Table of outward shift of the neighbours, defect formation energy and maximum shift of a host atom for point defects in crystals that contain fluorine

I ran PET-OMat-S calculations in UPET 0.3.1 on 16 point defects in crystals that contain fluorine to get their outward shift of the neighbours, defect formation energy and maximum shift of a host atom. The table gives the results.

<table>
<tr><th>crystal</th><th>crystal structure</th><th>defect</th><th>mean outward shift of neighbours (Å)</th><th>defect formation energy (eV)</th><th>max. shift of a host atom (Å)</th></tr>
<tr><td>CaF2</td><td>I4/mmm</td><td>F vacancy, +1% biaxial strain in the (001) plane, cell of 23 atoms</td><td>0.018</td><td>0.861</td><td>0.018</td></tr>
<tr><td>AlF3</td><td>ReO3 type</td><td>Al vacancy, cell of 31 atoms</td><td>0.035</td><td>17.324</td><td>0.035</td></tr>
<tr><td>MgF2</td><td>rutile</td><td>F vacancy, cell of 23 atoms</td><td>−0.025</td><td>1.604</td><td>0.050</td></tr>
<tr><td>RhF3</td><td>R-3c</td><td>Rh vacancy, cell of 31 atoms</td><td>0.091</td><td>3.312</td><td>0.132</td></tr>
<tr><td>MgZnF4</td><td>Cmmm</td><td>Zn vacancy, −2% biaxial strain in the (001) plane, cell of 23 atoms</td><td>0.121</td><td>8.453</td><td>0.143</td></tr>
<tr><td>BaAlBO3F2</td><td>P-62c</td><td>Ba vacancy, cell of 47 atoms</td><td>0.123</td><td>10.556</td><td>0.144</td></tr>
<tr><td>Na6S2ClO8F</td><td>Fm-3m</td><td>S vacancy, cell of 35 atoms</td><td>−0.190</td><td>14.262</td><td>0.190</td></tr>
<tr><td>CsCdF3</td><td>cubic perovskite</td><td>Cd vacancy, cell of 39 atoms</td><td>0.194</td><td>6.690</td><td>0.194</td></tr>
<tr><td>RbCdF3</td><td>cubic perovskite</td><td>Cd vacancy, cell of 39 atoms</td><td>0.148</td><td>6.664</td><td>0.223</td></tr>
<tr><td>Cs3AlF6</td><td>Fm-3m</td><td>Al vacancy, cell of 39 atoms</td><td>0.356</td><td>16.329</td><td>0.356</td></tr>
<tr><td>Ta2F</td><td>Fmmm</td><td>Ta vacancy, cell of 35 atoms</td><td>0.124</td><td>1.578</td><td>0.360</td></tr>
<tr><td>PbF2</td><td>R-3m</td><td>Pb vacancy, −3% biaxial strain in the (111) plane, cell of 23 atoms</td><td>0.388</td><td>5.230</td><td>0.414</td></tr>
<tr><td>Ba3CaCl4F4</td><td>I4mm</td><td>Cl vacancy (13-fold site), cell of 23 atoms</td><td>−0.093</td><td>4.511</td><td>0.442</td></tr>
<tr><td>ZnCdCu2F8</td><td>Cccm</td><td>Cu vacancy (site 1 of 2), cell of 23 atoms</td><td>0.241</td><td>4.250</td><td>0.501</td></tr>
<tr><td>BeF2</td><td>P3_121</td><td>Be vacancy, cell of 26 atoms</td><td>−0.064</td><td>11.820</td><td>0.552</td></tr>
<tr><td>KBiF6</td><td>Ia-3</td><td>Bi vacancy, cell of 31 atoms</td><td>−0.449</td><td>14.540</td><td>1.085</td></tr>
</table>

I see no clear relation between the outward shift of the neighbours and the defect formation energy in this table. A similar outward shift of the neighbours does not mean a similar defect formation energy here: the Ba vacancy in BaAlBO3F2 has 0.123 Å and 10.556 eV, the Ta vacancy in Ta2F has 0.124 Å and 1.578 eV. The largest outward shift of the neighbours here belongs to the Pb vacancy in PbF2, at 0.388 Å. At the other end is the Bi vacancy in KBiF6, with −0.449 Å.

For the defect energies I assume neutral defects and atoms exchanged with the pure elements.